Computed Debye temperature, orbital moment of the most magnetic element, magnetocrystalline anisotropy energy and elastic constant C44 for crystals that contain iron

We calculated the Debye temperature, orbital moment of the most magnetic element, magnetocrystalline anisotropy energy and elastic constant C44 of 7 crystals that contain iron. The calculations used PBEsol and were run in VASP.

| crystal | elastic Debye temperature (K) | orbital moment of the most magnetic element (μB) | magnetic anisotropy, positive for an easy axis (meV/atom) | C44 (GPa) |
|---|---|---|---|---|
| FePt (P4/mmm) | 373 | 0.06 | 1.469 | 129.44 |
| FeNiPd2 (P4/mmm) | 409 | 0.07 | -0.039 | 117.93 |
| Fe2CoGe (F-43m) | 463 | 0.03 | 0.000 | 136.21 |
| FeCo2Si (Heusler) | 497 | 0.07 | 0.000 | 146.03 |
| FeCo (CsCl type) | 505 | 0.05 | 0.000 | 143.65 |
| FeNi (P4/mmm) | 512 | 0.05 | 0.043 | 142.86 |
| MnFe (CsCl type) | 546 | 0.03 | 0.000 | 172.20 |

In general, a higher elastic constant C44 goes with a higher Debye temperature. FeCo2Si and FeNi break the tendency. With 146.03 GPa, FeCo2Si has a higher elastic constant C44 than FeNi, which has 142.86 GPa. Yet the Debye temperature of FeCo2Si, 497 K, is lower than that of FeNi, 512 K.